This table covers 18 crystals that contain magnesium. Its columns hold the maximum zone-centre phonon frequency without LO shift and minimum direct gap, which we obtain from optB88-vdW calculations in SIESTA.

<table>
<tr><th>crystal</th><th>structure</th><th>max. phonon at Γ, no LO shift (cm⁻¹)</th><th>minimum direct gap (eV)</th></tr>
<tr><td>Mg4SiSnO8</td><td>F-43m</td><td>755.1</td><td>2.9</td></tr>
<tr><td>Mg3Se2S</td><td>I-4m2</td><td>359.9</td><td>2.8</td></tr>
<tr><td>Mg2OsH6</td><td>Fm-3m</td><td>2090.0</td><td>3.4</td></tr>
<tr><td>Mg4PI5</td><td>P-62m</td><td>386.4</td><td>1.4</td></tr>
<tr><td>MgCN2</td><td>R-3m</td><td>2080.3</td><td>4.6</td></tr>
<tr><td>Mg4SiPbO8</td><td>F-43m</td><td>712.5</td><td>1.5</td></tr>
<tr><td>Mg4PCl5</td><td>P-62m</td><td>377.9</td><td>2.8</td></tr>
<tr><td>MgI2</td><td>CdI2 type</td><td>265.6</td><td>3.6</td></tr>
<tr><td>MgHgI4</td><td>P-4m2</td><td>308.9</td><td>1.8</td></tr>
<tr><td>K2MgI4</td><td>I4/mmm</td><td>228.9</td><td>2.8</td></tr>
<tr><td>MgCdO2</td><td>Pmmn</td><td>507.3</td><td>1.6</td></tr>
<tr><td>MgZnO2</td><td>P-4m2</td><td>538.4</td><td>2.1</td></tr>
<tr><td>Mg3HgTe4</td><td>P-43m</td><td>280.6</td><td>1.3</td></tr>
<tr><td>Mg5TeSe2S2</td><td>I-4m2</td><td>354.9</td><td>2.2</td></tr>
<tr><td>Mg3ZnO4</td><td>C2/m</td><td>550.4</td><td>3.6</td></tr>
<tr><td>MgZnO2</td><td>P3m1</td><td>540.3</td><td>1.9</td></tr>
<tr><td>MgS</td><td>wurtzite</td><td>337.1</td><td>3.4</td></tr>
<tr><td>Mg3CdTe4</td><td>P-43m</td><td>282.4</td><td>1.9</td></tr>
</table>

The maximum zone-centre phonon frequency without LO shift is highest for Mg2OsH6 and lowest for K2MgI4: 2090.0 cm⁻¹ against 228.9 cm⁻¹. Knowing the minimum direct gap of a crystal in this table tells us little about its maximum zone-centre phonon frequency without LO shift.